Crystals of the CdI2 type that contain silicon and their lattice parameter a, formation energy and density

The table lists 8 crystals of the CdI2 type that contain silicon together with their lattice parameter a, formation energy and density, as calculated with MACE-MPA-0 in MACE. The mean atomic mass is given by the formula of each crystal and is not an output of the calculations.

```
crystal  mean atomic mass (u)  a (Å)  formation energy (eV/atom)  density (g/cm³)
CaSi2                      32   3.88                       -0.38              2.5
SrSi2                      48   4.00                       -0.37              3.4
BaSi2                      64   4.12                       -0.34              4.2
NiSi2                      38   2.89                       -0.10              5.0
Ta2Si                     130   3.26                        0.00             12.8
LiSi2                      21   3.76                        0.04              1.9
MgSi2                      27   3.71                        0.10              2.3
Al2Si                      27   2.84                        0.16              2.9
```

On the whole, the lattice parameter a goes down as the formation energy goes up, although some crystals may not fit the trend. A case that breaks the pattern is BaSi2 next to CaSi2. Its formation energy is higher, -0.34 eV/atom compared with -0.38 eV/atom, and still its lattice parameter a is larger, 4.12 Å compared with 3.88 Å. Of the crystals in the table, BaSi2 has the largest lattice parameter a, at 4.12 Å, and Al2Si the smallest, at 2.84 Å. The series MgSi2 3.71 Å, CaSi2 3.88 Å, SrSi2 4.00 Å, BaSi2 4.12 Å changes one element down a group, and the lattice parameter a goes up every time.